This table holds calculated values for 8 point defects in crystals that contain fluorine. It gives their distance to the site's neighbours and change in volume per atom. SevenNet-l3i5 in SevenNet was used.

<table>
<tr><th>crystal</th><th>crystal structure</th><th>defect</th><th>mean distance to neighbours (Å)</th><th>change in volume (%)</th></tr>
<tr><td>CaF2</td><td>fluorite</td><td>Cl-doped, cell of 48 atoms</td><td>2.6431</td><td>2.766</td></tr>
<tr><td>SrClF</td><td>P4/nmm</td><td>La-doped, cell of 24 atoms</td><td>2.4397</td><td>0.269</td></tr>
<tr><td>Ag2F</td><td>CdI2 type</td><td>12.5% Na</td><td>2.2062</td><td>0.384</td></tr>
<tr><td>LuYF6</td><td>P2/m</td><td>Sc-doped, cell of 32 atoms</td><td>2.2020</td><td>-2.159</td></tr>
<tr><td>LiBiF6</td><td>R-3</td><td>Sn-doped, cell of 32 atoms</td><td>2.0131</td><td>0.052</td></tr>
<tr><td>Cu2NF</td><td>P-4m2</td><td>12.5% O</td><td>1.9798</td><td>-1.379</td></tr>
<tr><td>CaCrF4</td><td>I4/mcm</td><td>O-doped, cell of 24 atoms</td><td>1.9213</td><td>-2.133</td></tr>
<tr><td>CrF3</td><td>R-3c</td><td>H-doped, cell of 32 atoms</td><td>1.9105</td><td>-0.219</td></tr>
</table>

Crystals with a larger change in volume per atom mostly have a larger distance to the site's neighbours. H-doped CrF3 is an exception. Its change in volume per atom is larger than that of Sc-doped LuYF6 (-0.219 % against -2.159 %). But its distance to the site's neighbours is smaller: 1.9105 Å against 2.2020 Å. The largest value of the distance to the site's neighbours is 2.6431 Å, for Cl-doped CaF2. The smallest is 1.9105 Å, for H-doped CrF3.